The table below lists maximum zone-centre phonon frequency without LO shift and minimum direct gap for 6 crystals that contain silicon. These are calculated values, obtained with BLYP using SIESTA.

| crystal | structure | max. phonon at Γ, no LO shift (cm⁻¹) | minimum direct gap (eV) |
|---|---|---|---|
| TiSiO4 | F-43m | 1036.6 | 4.1 |
| MgSiN2 | R3m | 996.4 | 1.3 |
| HfSiO4 | Cmmm | 814.8 | 1.8 |
| TiSiO4 | Cmmm | 813.1 | 1.1 |
| ZrSiO4 | Cmmm | 796.7 | 1.3 |
| CsRbSiF6 | F-43m | 664.0 | 7.0 |

At the top end of the minimum direct gap column sits CsRbSiF6 with 7.0 eV. At the bottom end sits TiSiO4 (Cmmm) with 1.1 eV. The minimum direct gap does not say much about the maximum zone-centre phonon frequency without LO shift here. The two do not follow any clear pattern.